Table of basal-plane product of resistivity and mean free path, transverse speed of sound, longitudinal speed of sound and maximum zone-centre phonon frequency without LO shift for crystals that contain tantalum

For 10 crystals that contain tantalum, the basal-plane product of resistivity and mean free path, transverse speed of sound, longitudinal speed of sound and maximum zone-centre phonon frequency without LO shift were calculated with PBEsol, using VASP 6.6.1, and are given in the following table.

| crystal | structure | basal-plane product of resistivity and mean free path (×10⁻¹⁶ Ω m²) | transverse speed of sound (km/s) | longitudinal speed of sound (km/s) | max. phonon at Γ, no LO shift (cm⁻¹) |
|---|---|---|---|---|---|
| TaAlCoCu | P4mm | 9.018 | 2.84 | 5.348 | 324.78 |
| TaAl2Rh | P4/mmm | 9.715 | 2.86 | 5.515 | 362.04 |
| TaNbN | P4/nmm | 6.844 | 3.10 | 5.909 | 593.09 |
| TaRhRu2 | P4/mmm | 5.782 | 3.28 | 5.989 | 218.45 |
| TiTaN | P3m1 | 25.144 | 3.50 | 6.285 | 579.25 |
| TaWMoN3 | R3 | 7.701 | 3.85 | 6.913 | 560.00 |
| TaMoN2 | P-6m2 | 9.085 | 4.03 | 7.166 | 583.25 |
| TaNbN2 | P-3m1 | 15.664 | 4.17 | 7.220 | 564.60 |
| ZrTaC2 | P4/mmm | 10.182 | 4.46 | 7.353 | 639.36 |
| TaNbC2 | R-3m | 7.404 | 4.48 | 7.505 | 672.51 |

The transverse speed of sound and the maximum zone-centre phonon frequency without LO shift tend to rise together across the table. An exception is TaWMoN3 compared with TaNbN. Although TaWMoN3 has the higher transverse speed of sound, 3.85 km/s against 3.10 km/s, its maximum zone-centre phonon frequency without LO shift of 560.00 cm⁻¹ is lower than the 593.09 cm⁻¹ of TaNbN. Of the crystals listed, 3 contain niobium. Their mean maximum zone-centre phonon frequency without LO shift is 610.07 cm⁻¹, while that of the others is 466.73 cm⁻¹. With respect to the maximum zone-centre phonon frequency without LO shift, the extremes are TaNbC2 at 672.51 cm⁻¹ and TaRhRu2 at 218.45 cm⁻¹.